The table holds 10 crystals of space group I-4m2. It lists their density and maximum zone-centre phonon frequency without LO shift. UPET was used to compute these with PET-MAD-S 1.6.

| crystal | density (g/cm³) | max. phonon at Γ, no LO shift (cm⁻¹) |
|---|---|---|
| W4SN | 15.7 | 429.6 |
| TiWO4 | 7.4 | 615.8 |
| ZrTiNb2N4 | 7.3 | 553.6 |
| GeBi2Te2Se2 | 6.8 | 135.1 |
| Ga2GeTe4 | 6.2 | 202.9 |
| Sc2GeTe4 | 5.4 | 218.8 |
| AlCuAu2 | 13.2 | 216.6 |
| YAgSO | 5.7 | 398.8 |
| InSi2PO8 | 4.7 | 1140.1 |
| ScPbBiTe4 | 6.6 | 230.2 |

There is no clear trend of the maximum zone-centre phonon frequency without LO shift with the density in this table. The highest density belongs to W4SN, with 15.7 g/cm³. The lowest belongs to InSi2PO8, with 4.7 g/cm³.

Whether each of these crystals can be made remains open. Such calculations do not answer it. Some exist only on paper.